The table lists minimum direct gap and surface energy for 9 films with (100) faces that contain oxygen, calculated with PBE in the unnamed code.

\begin{tabular}{lrrrr}
\hline
crystal & crystal structure & film & minimum direct gap (eV) & surface energy (J/m²) \\
\hline
SiGeO4(100) & Cmmm & 12.3 Å & 2.6 & 0.955 \\
NbAlO4(100) & C2/m & 5.8 Å & 3.8 & 0.546 \\
Rb2SnO2(100) & P2\_12\_12\_1 & 5.9 Å & 1.9 & 0.072 \\
LaClO(100) & P4/nmm & 12.4 Å & 4.2 & 0.601 \\
ZrO2(100) & P4\_2/nmc & 9.1 Å & 3.1 & 1.327 \\
HfTiO4(100) & C2/m & 15.4 Å & 2.5 & 0.873 \\
SrCaTi2O6(100) & I-42m & 10.9 Å & 2.6 & 0.809 \\
Ca4P2O(100) & I4/mmm & 9.0 Å & 0.9 & 0.776 \\
Al2O3(100) & Pbcn & 10.6 Å & 4.0 & 1.304 \\
\hline
\end{tabular}

The highest surface energy in the table belongs to ZrO2(100) (1.327 J/m²), the lowest to Rb2SnO2(100) (0.072 J/m²). No clear relation between surface energy and minimum direct gap is seen in this table.